For 11 crystals of space group C2/m I ran r2SCAN+D4 calculations in the unnamed plane-wave code to get the effective electron mass and band gap. The values are in the table.

| crystal | electron mass (mₑ) | band gap (eV) |
|---|---|---|
| SrCaO4 | 1.4 | 3.56 |
| AlCl3 | 1.0 | 5.86 |
| Ba2Cu2O3 | 0.9 | 2.19 |
| MgCdI4 | 0.5 | 2.75 |
| Na2Al3AgO6 | 0.4 | 2.86 |
| Al2Ga2SiO8 | 0.4 | 4.51 |
| InS | 0.3 | 1.61 |
| Zn2AlGa2InO8 | 0.3 | 2.97 |
| MgZn4O5 | 0.2 | 2.14 |
| Bi8TeSe3O8 | 0.2 | 0.63 |
| Bi8Te3SeO8 | 0.2 | 0.32 |

The band gap and the effective electron mass tend to rise together in this table, although a few rows break the pattern. Zn2AlGa2InO8 and Ba2Cu2O3 do not fit the trend: band gap 2.97 eV against 2.19 eV, yet effective electron mass 0.3 mₑ against 0.9 mₑ, so the effective electron mass of Zn2AlGa2InO8 is smaller.

I split the table: the 4 crystals that contain aluminium average 4.05 eV in band gap, the remaining ones 1.89 eV. I get the smallest band gap for Bi8Te3SeO8 (0.32 eV) and the largest band gap for AlCl3 (5.86 eV).

Whether every crystal here can be made is not something these calculations show. Some are only on paper.